## Table of effective electron mass, mean nearest-neighbour distance and minimum direct gap for sheets that contain selenium

This table covers 6 sheets that contain selenium. Their effective electron mass, mean nearest-neighbour distance and minimum direct gap were obtained from calculations with PBE+D3(BJ) in VASP.

```
crystal           form  electron mass (mₑ)  mean nearest-neighbour distance (Å)  minimum direct gap (eV)
ZrSeS         5 layers               0.439                                2.600                      1.1
HgSnSe2       2 layers               0.295                                2.643                      1.0
HfSe2         4 layers               0.330                                2.687                      1.4
HfSn2Se6  single layer               0.419                                2.702                      0.8
Bi2SeS2       2 layers               0.145                                2.794                      0.6
Bi2Se3        3 layers               0.102                                2.904                      0.4
```

A larger mean nearest-neighbour distance tends to go with a smaller minimum direct gap, although not in every case. HfSe2 has a larger mean nearest-neighbour distance than ZrSeS (2.687 Å against 2.600 Å), yet its minimum direct gap is larger, at 1.4 eV against 1.1 eV.